Elastic constant C44, band gap and elastic constant C11 for a set of crystals of space group P3m1

For 11 crystals of space group P3m1, the elastic constant C44, band gap and elastic constant C11 were calculated with PBE, using SIESTA, and are given below.

```
crystal    C44 (GPa)  band gap (eV)  C11 (GPa)
MgGeN2          51.5            0.0        218
V2GeSn          42.3            0.0         87
ZnHgSe2         15.1            0.0         67
CdGeN2          38.1            0.0        149
MgSnN2          49.5            0.0        189
MgGeSbN          9.7            0.0        110
Zn3HgSeS3       16.8            0.2         85
ZnHgS2          19.3            0.5         82
BaInAs          25.6            0.9         61
Al3AsP2         39.5            1.4        144
Zn3BeS4         33.8            2.7        131
```

In most cases, a higher elastic constant C44 went with a higher elastic constant C11. One counterexample was BaInAs, whose elastic constant C44 of 25.6 GPa was higher than that of MgGeSbN, at 9.7 GPa. Its elastic constant C11, 61 GPa, was nevertheless lower than the 110 GPa found for MgGeSbN. Another exception concerned V2GeSn and CdGeN2. Although V2GeSn had the higher elastic constant C44, at 42.3 GPa against 38.1 GPa, its elastic constant C11 was lower, at 87 GPa against 149 GPa for CdGeN2. The calculated elastic constant C11 was highest for MgGeN2 (218 GPa) and lowest for BaInAs (61 GPa). A mean elastic constant C11 of 166 GPa was found for the 4 crystals that contain nitrogen, compared with 94 GPa for the remaining ones.